The table below lists the surface energy, mean nearest-neighbour distance, ionisation energy and band gap of 8 films that contain cadmium, all calculated with LDA in Quantum ESPRESSO 7.5.

| crystal | crystal structure | film | surface energy (J/m²) | mean nearest-neighbour distance (Å) | ionisation energy (eV) | band gap (eV) |
|---|---|---|---|---|---|---|
| MnCdTe2(11-20) | P-3m1 | 4.1 Å | 0.25 | 2.7945 | 5.211 | 0.22 |
| Cd5Te4S(11-20) | R3m | 4.5 Å | 0.30 | 2.6303 | 5.598 | 1.91 |
| Cd2TeSe(11-20) | P3m1 | 4.4 Å | 0.31 | 2.5831 | 5.842 | 2.10 |
| CdHgSeS(11-20) | P3m1 | 6.3 Å | 0.37 | 2.4916 | 5.933 | 1.42 |
| ZnCdO2(11-20) | R3m | 8.3 Å | 0.91 | 1.9471 | 5.961 | 0.74 |
| Cd2SeS(100) | Pmn2_1 | 8.3 Å | 0.43 | 2.4792 | 6.103 | 1.61 |
| MgZn3CdS5(11-20) | R3m | 3.8 Å | 0.50 | 2.2501 | 6.290 | 2.49 |
| CdSnO3(0001) | R-3 | 9.9 Å | 0.74 | 2.0654 | 6.729 | 1.73 |

The surface energy is highest for ZnCdO2(11-20), at 0.91 J/m², and lowest for MnCdTe2(11-20), at 0.25 J/m². The ranking by surface energy is the exact reverse of the ranking by mean nearest-neighbour distance, for every crystal in the table. Grouping the crystals gives the following means for the surface energy: 0.29 J/m² for the 3 that contain tellurium, and 0.59 J/m² for the remainder.